**Computed band gap, Poisson's ratio and Debye temperature across crystals of three elements**

This table covers 10 crystals of three elements. It shows band gap, Poisson's ratio and Debye temperature. Each value is a PBEsol result from VASP.

| crystal | band gap (eV) | Poisson's ratio | elastic Debye temperature (K) |
|---|---|---|---|
| Zr3HfO8 (C222) | 3.97 | 0.399 | 373 |
| SrWS4 (I4_1/a) | 1.09 | 0.363 | 185 |
| TaGaO4 (I4_1/amd) | 3.69 | 0.347 | 492 |
| Cd3Se2S (I-4m2) | 0.61 | 0.368 | 192 |
| Sr2SiO4 (I4/mmm) | 4.10 | 0.248 | 577 |
| Ba3CdF8 (Pm-3m) | 4.60 | 0.357 | 264 |
| BaLiP (P6_3/mmc) | 0.87 | 0.209 | 318 |
| Pt2TeS (Fmmm) | 0.00 | 0.419 | 156 |
| InHO2 (Pmn2_1) | 1.97 | 0.290 | 507 |
| Ni2BiAs (P-6m2) | 0.00 | 0.373 | 244 |

Look at Debye temperature and Poisson's ratio side by side. A higher Debye temperature usually comes with a lower Poisson's ratio. Zr3HfO8 goes against this. Its Debye temperature is higher than that of SrWS4, 373 K against 185 K. Yet its Poisson's ratio is higher: 0.399 against 0.363.

Look also at TaGaO4 and BaLiP. With 492 K, TaGaO4 has the higher Debye temperature of the two, while BaLiP has 318 K. In Poisson's ratio, though, TaGaO4 comes out higher, with 0.347 against 0.209 for BaLiP. Split the table in two. The 3 crystals that contain sulfur average 0.383 in Poisson's ratio, the others 0.318.